Computed density of states near the Fermi level and maximum atomic spin moment for a set of films that contain iron

The following table collects density of states near the Fermi level and maximum atomic spin moment for 8 films that contain iron. These are calculated values, obtained with WC using FLEUR MaX-R8.1. These calculations start from structures that had been relaxed with PBEsol, not with the method used for the values themselves.

| crystal | crystal structure | film | DOS within 0.2 eV of the Fermi level (states/eV per atom) | max. spin moment of an atom (μB) |
|---|---|---|---|---|
| Fe2O3(10-11) | R-3c | 7.8 Å | 0.618 | 2.4 |
| FeCo(110) | – | 8 Å, Fe at the surface | 0.690 | 2.8 |
| Al3Fe2Ni5(110) | – | 10 Å, Fe at the surface | 0.762 | 3.0 |
| FePt(110) | P4/mmm | 3.8 Å | 0.959 | 3.1 |
| FeCoPt2(110) | – | 8 Å, Co at the surface | 1.079 | 3.0 |
| FeCo2Ni(110) | P4/mmm | 6.9 Å | 1.198 | 2.9 |
| Fe3Pt(111) | Cu3Au type | 8.5 Å | 1.237 | 2.8 |
| Fe2CoNi(100) | Pmma | 3.5 Å | 1.429 | 2.8 |

Among the crystals in the table, FePt(110) has the largest maximum atomic spin moment (3.1 μB), and Fe2O3(10-11) has the smallest maximum atomic spin moment (2.4 μB). In this table the density of states near the Fermi level and the maximum atomic spin moment show no clear relation to each other. If we take the 3 crystals that contain platinum, their mean maximum atomic spin moment is 3.0 μB. For the remaining crystals it is 2.8 μB.